**Table of change in volume per atom and distance to the site's neighbours for point defects in crystals that contain hafnium**

Listed below are the change in volume per atom and distance to the site's neighbours of 15 point defects in crystals that contain hafnium. The numbers come from calculations with MACE-MPA-0 as the method and MACE as the code.

```json
[
  {"crystal": "ZrHf2N4", "crystal structure": "R3m", "defect": "12.5% O", "change in volume (%)": 0.736, "mean distance to neighbours (Å)": 2.2352},
  {"crystal": "SrHfSb4", "crystal structure": "Aem2", "defect": "W-doped, cell of 24 atoms", "change in volume (%)": 0.606, "mean distance to neighbours (Å)": 2.9926},
  {"crystal": "Hf5Si3", "crystal structure": "P6_3/mcm", "defect": "10% Nb", "change in volume (%)": -1.124, "mean distance to neighbours (Å)": 3.1458},
  {"crystal": "Zr4HfCN4", "crystal structure": "R3m", "defect": "8.33% P", "change in volume (%)": 2.692, "mean distance to neighbours (Å)": 2.4778},
  {"crystal": "ZrHfW4", "crystal structure": "F-43m", "defect": "Cr-doped, cell of 24 atoms", "change in volume (%)": -1.365, "mean distance to neighbours (Å)": 2.6435},
  {"crystal": "Zr2HfTiSi4", "crystal structure": "Pm", "defect": "25% Nb", "change in volume (%)": -1.674, "mean distance to neighbours (Å)": 2.7169},
  {"crystal": "Zr2HfCrN4", "crystal structure": "R3m", "defect": "Ni-doped, cell of 32 atoms", "change in volume (%)": 1.152, "mean distance to neighbours (Å)": 2.2672},
  {"crystal": "Hf4Nb2CN5", "crystal structure": "P-3m1", "defect": "20% O", "change in volume (%)": 0.463, "mean distance to neighbours (Å)": 2.3296},
  {"crystal": "ZrHfN2", "crystal structure": "P4/nmm", "defect": "25% Sn", "change in volume (%)": 9.469, "mean distance to neighbours (Å)": 2.8159},
  {"crystal": "Hf4CN3", "crystal structure": "Cmmm", "defect": "O-doped, cell of 32 atoms", "change in volume (%)": 0.313, "mean distance to neighbours (Å)": 2.3606},
  {"crystal": "Hf4N3", "crystal structure": "I4/mmm", "defect": "16.7% P", "change in volume (%)": 6.804, "mean distance to neighbours (Å)": 2.4503},
  {"crystal": "Hf2Ti3CN4", "crystal structure": "R-3m", "defect": "25% B", "change in volume (%)": 4.088, "mean distance to neighbours (Å)": 2.3078},
  {"crystal": "Hf3TiO8", "crystal structure": "P-43m", "defect": "Nb-doped, cell of 48 atoms", "change in volume (%)": 0.554, "mean distance to neighbours (Å)": 1.9111},
  {"crystal": "Hf2CrCN2", "crystal structure": "P3m1", "defect": "25% Pb", "change in volume (%)": 13.069, "mean distance to neighbours (Å)": 2.9909},
  {"crystal": "HfTiSi2", "crystal structure": "P2_1/m", "defect": "25% W", "change in volume (%)": -3.006, "mean distance to neighbours (Å)": 2.6419}
]
```

No crystal here exceeds Hf2CrCN2 with 25% Pb in change in volume per atom, which reaches 13.069 %, and none falls below HfTiSi2 with 25% W, which comes to −3.006 %. In these data the distance to the site's neighbours does not follow the change in volume per atom in any evident way. Splitting the table into the 9 crystals that contain nitrogen and the rest gives mean change in volume per atom values of 4.310 % and −1.002 %.